For each of 7 sheets that contain silicon, the energy above the bulk, minimum direct gap and ionisation energy were calculated with r2SCAN+D3(BJ), using VASP, and are entered in the table.

```
crystal          form  energy above the bulk (J/m²)  minimum direct gap (eV)  ionisation energy (eV)
SiH          5 layers                          0.18                    2.390                     5.3
SiS2         4 layers                          0.31                    2.383                     5.9
SiP          2 layers                          0.31                    1.819                     5.7
SiP2     single layer                          0.33                    1.734                     5.9
ScSiSe3  single layer                          0.30                    1.658                     6.5
ScSiTe3      2 layers                          0.29                    1.228                     5.6
InSiTe3      2 layers                          0.29                    0.956                     5.4
```

Range of energy above the bulk: from 0.18 J/m² for SiH up to 0.33 J/m² for SiP2. The ionisation energy broadly follows the energy above the bulk: a higher energy above the bulk usually comes with a higher ionisation energy. The trend fails for SiS2 and ScSiSe3. Although the energy above the bulk of SiS2 is higher (0.31 J/m², against 0.30 J/m²), its ionisation energy is lower, at 5.9 eV against 6.5 eV.